# Sheets that contain vanadium and their calculated density of states near the Fermi level and work function

The following values are calculated, not measured: density of states near the Fermi level and work function for 6 sheets that contain vanadium, obtained with PBE in GPAW. These values refer to structures relaxed beforehand with PBE+D3(BJ).

```
crystal          form  DOS within 0.2 eV of the Fermi level (states/eV per atom)  work function (eV)
VS2      single layer                                                       0.79                 5.4
VSe2     single layer                                                       0.58                 4.9
VSbSe4       2 layers                                                       0.52                 5.3
HfVSe4       2 layers                                                       0.44                 5.4
VSn2S6   single layer                                                       0.37                 5.9
VMn3O8       2 layers                                                       0.28                 6.7
```

Of the crystals listed, VMn3O8 has the largest work function, at 6.7 eV, while VSe2 has the smallest, at 4.9 eV. On the whole, the work function runs against the density of states near the Fermi level: where the density of states near the Fermi level is higher, the work function is usually smaller. This does not hold for VS2 and VSbSe4. Although the density of states near the Fermi level of VS2 is higher (0.79 states/eV per atom compared with 0.52 states/eV per atom), its work function is larger (5.4 eV compared with 5.3 eV). The 3 crystals that contain selenium have a mean work function of 5.2 eV, against 6.0 eV for the others.